For 12 crystals of space group Im-3, the table gives density, lattice parameter a and net spin moment per atom as calculated with PBE in VASP. Unlike the other columns, the mean atomic mass comes from the formula alone. The calculations do not settle whether these crystals can be made, and some of them have never existed outside paper.

| crystal | mean atomic mass (u) | density (g/cm³) | a (Å) | net moment per atom (μB) |
|---|---|---|---|---|
| MgV4Mn3O12 | 29 | 4.791 | 7.4010 | 0.95 |
| CaV4Mn3O12 | 30 | 4.858 | 7.4328 | 0.95 |
| CaTi4Cu3O12 | 31 | 4.912 | 7.4605 | 0.15 |
| CaMn4Cu3O12 | 32 | 5.596 | 7.2513 | 0.45 |
| V4Mn3PbO12 | 38 | 6.075 | 7.4874 | 0.95 |
| CaCu3Ru4O12 | 41 | 6.586 | 7.4710 | 0.18 |
| SrCu3Ru4O12 | 44 | 6.878 | 7.5023 | 0.17 |
| CaCu3Sn4O12 | 45 | 6.346 | 7.7736 | 0.15 |
| BaCu3Ru4O12 | 46 | 7.147 | 7.5446 | 0.14 |
| SrFe4Sb12 | 104 | 7.513 | 9.2182 | 0.12 |
| BaFe4Sb12 | 107 | 7.649 | 9.2481 | 0.11 |
| EuOs4Sb12 | 140 | 9.411 | 9.4271 | 0.36 |

- In the series CaCu3Ru4O12 0.18 μB, SrCu3Ru4O12 0.17 μB, BaCu3Ru4O12 0.14 μB, one element moves down its group and the net spin moment per atom falls at each step.
- As a rule, where the net spin moment per atom is larger, the mean atomic mass is lower.
- EuOs4Sb12 and CaTi4Cu3O12 run against this: EuOs4Sb12 has the larger net spin moment per atom (0.36 μB against 0.15 μB), yet its mean atomic mass is higher (140 u against 31 u).
- The mean net spin moment per atom is 0.95 μB among the 3 crystals that contain vanadium and 0.20 μB among the rest.